Density and mean nearest-neighbour distance, calculated for crystals of space group Ama2

For 12 crystals of space group Ama2, density and mean nearest-neighbour distance were calculated with PBEsol in VASP 6.6.1, and the table gives the results. The mean atomic mass is not a calculated result but follows from the formula.

| crystal | density (g/cm³) | mean atomic mass (u) | mean nearest-neighbour distance (Å) |
|---|---|---|---|
| Cu2HgSnTe4 | 6.736 | 120 | 2.62 |
| ZnAg2SnTe4 | 6.028 | 114 | 2.67 |
| AlGaInBiSb4 | 5.602 | 113 | 2.74 |
| GaAgTe2 | 5.965 | 108 | 2.64 |
| Zn2SnPbSb2As2 | 6.178 | 106 | 2.55 |
| AgRu | 11.479 | 104 | 2.61 |
| Ta3CN2 | 14.044 | 97 | 2.08 |
| AlInAg2Se4 | 5.428 | 84 | 2.46 |
| Mn2FeGe | 8.666 | 60 | 2.47 |
| Ga4As2PN | 5.288 | 59 | 2.15 |
| La2YNbO7 | 6.183 | 52 | 2.11 |
| GaCuS2 | 4.461 | 49 | 2.25 |

AlGaInBiSb4 has the largest mean nearest-neighbour distance in the table, 2.74 Å. The smallest belongs to Ta3CN2, with 2.08 Å. Where the mean atomic mass is higher, the mean nearest-neighbour distance is mostly larger too.

An exception is Ta3CN2. Its mean atomic mass, 97 u, is higher than that of GaCuS2, 49 u, but its mean nearest-neighbour distance, 2.08 Å, is smaller than the 2.25 Å of GaCuS2. Cu2HgSnTe4 and AlGaInBiSb4 are also an exception: Cu2HgSnTe4 has the higher mean atomic mass (120 u against 113 u), yet its mean nearest-neighbour distance is smaller (2.62 Å against 2.74 Å).